The following table presents calculated values of the formation energy, band gap and density for 7 crystals of space group Amm2. The calculations were performed in VASP with r2SCAN. These results do not indicate whether all of the crystals can be made. Some of them remain purely theoretical.

| crystal | formation energy (eV/atom) | band gap (eV) | density (g/cm³) |
|---|---|---|---|
| HfGeO3 | -2.622 | 2.8 | 7.244 |
| WMoN2 | -0.322 | 0.0 | 12.507 |
| NaScHf2O6 | -3.407 | 3.8 | 6.420 |
| AlGa3Sb3As | -0.258 | 0.0 | 5.095 |
| Hf3SnO8 | -3.336 | 3.7 | 9.753 |
| Zr3GeO8 | -3.169 | 3.3 | 5.924 |
| ZnCdSn4O10 | -1.708 | 1.3 | 6.172 |

Among the 3 crystals that contain hafnium, the band gap averages 3.4 eV, whereas the remaining crystals average 1.1 eV. As a general tendency, rather than a rule, the crystals with a higher formation energy are those with a smaller band gap.